We consider here 6 crystals that contain protactinium, whose density and volume per atom were computed with MACE-MPA-0 in MACE and are listed in the table that follows.

```
crystal	density (g/cm³)	volume per atom (Å³)
PaO2 (fluorite)	10.63	13.700
PaN (NiAs type)	13.11	15.517
PaPt3 (P6_3/mmc)	18.64	18.182
PaSO (half-Heusler)	8.38	18.425
Pa4S7O (P-43m)	7.36	21.890
PaS2 (fluorite)	7.07	23.106
```

The density is highest for PaPt3, with 18.64 g/cm³, and lowest for PaS2, with 7.07 g/cm³. The density and the volume per atom broadly move in opposite directions: where the one is higher, the other is usually smaller. The tendency does not hold for PaPt3 and PaO2. Although the density of PaPt3 is higher (18.64 g/cm³ as against 10.63 g/cm³), its volume per atom of 18.182 Å³ is larger than the 13.700 Å³ of PaO2. The 3 crystals that contain sulfur have a mean density of 7.60 g/cm³, the remainder one of 14.13 g/cm³.